Computed bulk modulus, volume per atom, formation energy and Poisson's ratio: crystals of space group Fm-3m

Listed below are 8 crystals of space group Fm-3m together with their bulk modulus, volume per atom, formation energy and Poisson's ratio. All values were calculated with PBEsol using GPAW. Calculations like these leave open whether all listed crystals can be made, since some of them exist only on paper.

| crystal | bulk modulus (GPa) | volume per atom (Å³) | formation energy (eV/atom) | Poisson's ratio |
|---|---|---|---|---|
| TaNb3 | 188.33 | 17.5 | 0.00 | 0.391 |
| CsRb3 | 2.78 | 89.9 | −0.01 | 0.350 |
| Pd6SnPb | 169.35 | 16.1 | −0.42 | 0.341 |
| Cs2CdPbBr6 | 25.16 | 36.4 | −1.40 | 0.330 |
| Sr2LuFeO6 | 158.81 | 12.5 | −2.53 | 0.294 |
| K3Bi | 13.50 | 38.9 | −0.37 | 0.276 |
| Ba2CaMoO6 | 122.32 | 14.6 | −2.75 | 0.271 |
| Ba3Sr | 10.18 | 56.5 | 0.00 | 0.248 |

A tendency can be seen for the volume per atom to be larger in crystals whose formation energy is higher. TaNb3 and K3Bi go against this. Although the formation energy of TaNb3 (0.00 eV/atom) is higher than that of K3Bi (−0.37 eV/atom), a smaller volume per atom is obtained for TaNb3: 17.5 Å³ against 38.9 Å³.